For 12 point defects in crystals that contain bismuth, the table gives the defect formation energy, maximum shift of a host atom and outward shift of the neighbours obtained from PBEsol calculations in the unnamed plane-wave code.

| crystal | crystal structure | defect | defect formation energy (eV) | max. shift of a host atom (Å) | mean outward shift of neighbours (Å) |
|---|---|---|---|---|---|
| InBiSbAs | R3m | As-on-Bi antisite, cell of 28 atoms | 0.02 | 0.259 | −0.22 |
| NbIr2BiS8 | – | S vacancy (site 5 of 8), sheet, cell of 35 atoms | 0.92 | 0.385 | −0.14 |
| Ge2BiSbTe5 | Cm | Te vacancy (site 2 of 5), cell of 35 atoms | 1.13 | 0.440 | −0.09 |
| Bi2SO2 | I4/mmm | O vacancy, cell of 24 atoms | 3.36 | 0.053 | −0.05 |
| InBiSe3 | – | Se vacancy (next to 3 Bi and 3 In), sheet, cell of 34 atoms | 1.76 | 0.271 | −0.03 |
| La3Pt3Bi4 | I-43d | Pt-on-Bi antisite, cell of 40 atoms | 1.07 | 0.167 | −0.01 |
| CaCdBi4O12 | Pm | O vacancy (site 6 of 8), cell of 35 atoms | 1.05 | 0.490 | 0.08 |
| LiRuBi2O6 | P2_1/c | Bi-on-Li antisite, cell of 40 atoms | 2.80 | 0.212 | 0.09 |
| CaZnBiF | P4/nmm | Ca-on-Zn antisite, cell of 32 atoms | −0.80 | 0.179 | 0.11 |
| Na3Bi | P6_3/mmc | Bi vacancy, cell of 23 atoms | 1.46 | 0.152 | 0.14 |
| KBi2SbO6 | R3 | Bi vacancy (site 1 of 2), cell of 39 atoms | 4.94 | 1.023 | 0.30 |
| GeBi2O5 | Cmc2_1 | Bi vacancy, cell of 31 atoms | 6.73 | 0.787 | 0.38 |

For these crystals, knowing the maximum shift of a host atom says little about the defect formation energy. The defects are neutral, and their energies are for atoms exchanged with the pure elements.